**Crystals of space group R-3m: elastic constant C13, bulk modulus and minimum optical phonon frequency**

Each of the 15 crystals of space group R-3m in the table was calculated with MACE-MPA-0 in MACE, and the table gives the resulting elastic constant C13, bulk modulus and minimum optical phonon frequency.

| crystal | C13 (GPa) | bulk modulus (GPa) | min. optical phonon at Γ (cm⁻¹) |
|---|---|---|---|
| Hf2Nb3C5 | 200.72 | 307.7 | 86.3 |
| Zr3Hf4N7 | 193.68 | 264.2 | 55.6 |
| Al2NiB6 | 109.43 | 220.0 | 68.0 |
| Sc3NO3 | 105.10 | 155.4 | 125.6 |
| Cu4Pt | 95.78 | 156.9 | 54.3 |
| AuAsO2 | 75.42 | 88.8 | −161.6 |
| In2CN | 75.13 | 108.7 | 45.5 |
| Al5Ni2 | 70.42 | 98.0 | 55.8 |
| ScSb5O12 | 63.62 | 102.8 | −169.2 |
| Al4Rh | 63.34 | 93.0 | 74.8 |
| BaAu4P2 | 55.06 | 70.3 | −38.5 |
| In4CoAu | 50.30 | 70.4 | 58.2 |
| Mn4C3O | 34.10 | 95.8 | 60.4 |
| LiSbTe2 | 16.23 | 28.1 | 40.2 |
| LaSm | 11.91 | 29.3 | 45.4 |

In most pairs of crystals, the one with the higher elastic constant C13 also has the higher bulk modulus. The tendency does not hold for AuAsO2 and ScSb5O12. Although the elastic constant C13 of AuAsO2 is higher (75.42 GPa compared with 63.62 GPa), its bulk modulus of 88.8 GPa is lower than the 102.8 GPa of ScSb5O12. The bulk modulus ranges from 28.1 GPa for LiSbTe2 to 307.7 GPa for Hf2Nb3C5. The phonon frequencies are tabulated below. Negative values in the table represent imaginary frequencies, so a structure that shows them is not stable as given.